This record gives calculated product of resistivity and mean free path and mean nearest-neighbour distance for 8 crystals that contain iridium. The calculations were run in GPAW with PBEsol.

```json
[
  {"crystal": "NbIr (P4/mmm)", "resistivity × mean free path (×10⁻¹⁶ Ω m²)": 5.70, "mean nearest-neighbour distance (Å)": 2.781},
  {"crystal": "PtIr (R-3m)", "resistivity × mean free path (×10⁻¹⁶ Ω m²)": 4.15, "mean nearest-neighbour distance (Å)": 2.731},
  {"crystal": "RhIr3 (Cu3Au type)", "resistivity × mean free path (×10⁻¹⁶ Ω m²)": 3.81, "mean nearest-neighbour distance (Å)": 2.700},
  {"crystal": "RhIr (P4/mmm)", "resistivity × mean free path (×10⁻¹⁶ Ω m²)": 3.64, "mean nearest-neighbour distance (Å)": 2.690},
  {"crystal": "CuIrW2 (Pmm2)", "resistivity × mean free path (×10⁻¹⁶ Ω m²)": 9.66, "mean nearest-neighbour distance (Å)": 2.688},
  {"crystal": "AlGaIr2 (P4/mmm)", "resistivity × mean free path (×10⁻¹⁶ Ω m²)": 18.98, "mean nearest-neighbour distance (Å)": 2.603},
  {"crystal": "Li2GaIr (F-43m)", "resistivity × mean free path (×10⁻¹⁶ Ω m²)": 10.26, "mean nearest-neighbour distance (Å)": 2.575},
  {"crystal": "PtIrGe (half-Heusler)", "resistivity × mean free path (×10⁻¹⁶ Ω m²)": 9.76, "mean nearest-neighbour distance (Å)": 2.492}
]
```

As a rule, where the product of resistivity and mean free path was larger, the mean nearest-neighbour distance was smaller. The trend did not hold for NbIr compared with RhIr. Although NbIr had the larger product of resistivity and mean free path (5.70 ×10⁻¹⁶ Ω m² versus 3.64 ×10⁻¹⁶ Ω m²), its mean nearest-neighbour distance (2.781 Å) was larger than that of RhIr (2.690 Å). The product of resistivity and mean free path was largest for AlGaIr2 (18.98 ×10⁻¹⁶ Ω m²) and smallest for RhIr (3.64 ×10⁻¹⁶ Ω m²).